Crystals that contain carbon, calculated formation energy and density of states near the Fermi level

This table gives 7 crystals that contain carbon with their formation energy and density of states near the Fermi level, calculated in Quantum ESPRESSO with PBE. Mean atomic mass is not a calculated result. It follows from the formula.

```json
[
  {"crystal": "Ti2SiC", "structure": "Pmn2_1", "formation energy (eV/atom)": -0.54, "DOS within 0.2 eV of the Fermi level (states/eV per atom)": 0.393, "mean atomic mass (u)": 34},
  {"crystal": "Ti4CN3", "structure": "C2/m", "formation energy (eV/atom)": -1.56, "DOS within 0.2 eV of the Fermi level (states/eV per atom)": 0.380, "mean atomic mass (u)": 31},
  {"crystal": "Ge2Pb3C", "structure": "I-4m2", "formation energy (eV/atom)": 0.77, "DOS within 0.2 eV of the Fermi level (states/eV per atom)": 0.345, "mean atomic mass (u)": 130},
  {"crystal": "Hf2Ta3C5", "structure": "I4/mmm", "formation energy (eV/atom)": -0.80, "DOS within 0.2 eV of the Fermi level (states/eV per atom)": 0.285, "mean atomic mass (u)": 96},
  {"crystal": "ScNbInC", "structure": "P6_3mc", "formation energy (eV/atom)": -0.59, "DOS within 0.2 eV of the Fermi level (states/eV per atom)": 0.348, "mean atomic mass (u)": 66},
  {"crystal": "ZrTa4C5", "structure": "C2/m", "formation energy (eV/atom)": -0.73, "DOS within 0.2 eV of the Fermi level (states/eV per atom)": 0.287, "mean atomic mass (u)": 88},
  {"crystal": "ZnCo3C", "structure": "Pm-3m", "formation energy (eV/atom)": -0.01, "DOS within 0.2 eV of the Fermi level (states/eV per atom)": 0.755, "mean atomic mass (u)": 51}
]
```

ZnCo3C has the highest density of states near the Fermi level at 0.755 states/eV per atom. Hf2Ta3C5 has the lowest density of states near the Fermi level at 0.285 states/eV per atom. On the whole, density of states near the Fermi level runs against mean atomic mass: the higher the mean atomic mass, the lower the density of states near the Fermi level, with exceptions. Compare ZnCo3C and Ti4CN3. ZnCo3C has a higher mean atomic mass (51 u vs 31 u), but its density of states near the Fermi level is higher: 0.755 states/eV per atom vs 0.380 states/eV per atom.